**Calculated distance to the site's neighbours and change in volume per atom of point defects in crystals that contain arsenic**

This entry covers 16 point defects in crystals that contain arsenic. Their distance to the site's neighbours and change in volume per atom were calculated with PBE, using GPAW.

```
crystal	crystal structure	defect	mean distance to neighbours (Å)	change in volume (%)
In2SbAs	P-4m2	25% Zn	2.5804	-6.2
BaTi2As2O	P4/mmm	Y-doped, cell of 24 atoms	3.7809	-4.4
Ga6As5P	P3m1	Be-doped, cell of 36 atoms	2.2898	-1.7
Ga2InAs3	P3m1	Zn-doped, cell of 24 atoms	2.4841	-0.9
In4AsP3	R3m	Si-doped, cell of 32 atoms	2.5884	-0.3
Ga2SbAs	Pmm2	Ge-doped, cell of 24 atoms	2.4903	-0.3
CoAgAs4	R-3m	6.25% Ge	2.7873	-0.3
Al2BAs3	P3m1	Ge-doped, cell of 24 atoms	2.0624	-0.1
NaSn2As2	R-3m	Ge-doped, cell of 35 atoms	2.7226	0.3
Al5As4P	Imm2	Ge-doped, cell of 30 atoms	2.4729	0.4
TiAlPdAs	Pmn2_1	25% Zn	2.8598	0.5
InAs	Imm2	Bi-doped, +3% biaxial strain in the (110) plane, cell of 32 atoms	2.9039	1.0
ZnGeAs2	I-42d	Al-doped, cell of 32 atoms	2.5054	1.1
In2BAs2P	I-4m2	Zn-doped, cell of 30 atoms	2.5759	2.4
Ga3AlAs4	Cm	Pb-doped, cell of 32 atoms	2.7415	2.7
KAs4ClO6	P6/mmm	Bi-doped, cell of 36 atoms	2.1761	4.5
```

The largest change in volume per atom here is 4.5 %, for Bi-doped KAs4ClO6. The smallest is -6.2 %, for In2SbAs with 25% Zn. The change in volume per atom and the distance to the site's neighbours show no clear relation in this table.